The values of volumes per atom in the table come from PET-MAD-S 1.6 calculations in UPET 0.3.1 on 13 crystals that contain caesium. Unlike the other columns, the mean atomic mass depends only on the formula.

```
crystal             volume per atom (Å³)  mean atomic mass (u)
CsBr (P6_3/mmc)                   60.338                106.41
Cs2CdHgBr6 (P-3m1)                35.528                105.82
Cs4BaBr6 (R-3c)                   45.749                104.40
CsLuS2 (R-3m)                     27.631                 93.00
Cs2Ca2AsP (P4mm)                  35.895                 75.31
Cs2PtClF5 (I4mm)                  21.958                 65.70
CsRbW4O12 (F-43m)                 15.206                 63.65
Cs2NaBiF6 (P4/mmm)                19.719                 61.18
CsKCl2 (P4/mmm)                   37.921                 60.73
CsPd2F5 (Imma)                    17.413                 55.09
CsLiMoO4 (I-4)                    20.322                 42.83
CsAsF6 (R-3)                      16.845                 40.23
CsAlH4 (Cmc2_1)                   16.432                 27.32
```

Where the mean atomic mass is higher, the volume per atom is usually larger too. One exception involves CsRbW4O12 and CsLiMoO4. The mean atomic mass of CsRbW4O12 is higher (63.65 u against 42.83 u), but its volume per atom is smaller (15.206 Å³ against 20.322 Å³).

Cs2NaBiF6 and CsKCl2 have nearly the same mean atomic mass (61.18 u and 60.73 u) but clearly different values of the volume per atom (19.719 Å³ and 37.921 Å³). The mean volume per atom reaches 47.205 Å³ among the 3 crystals that contain bromine and 22.934 Å³ among the rest.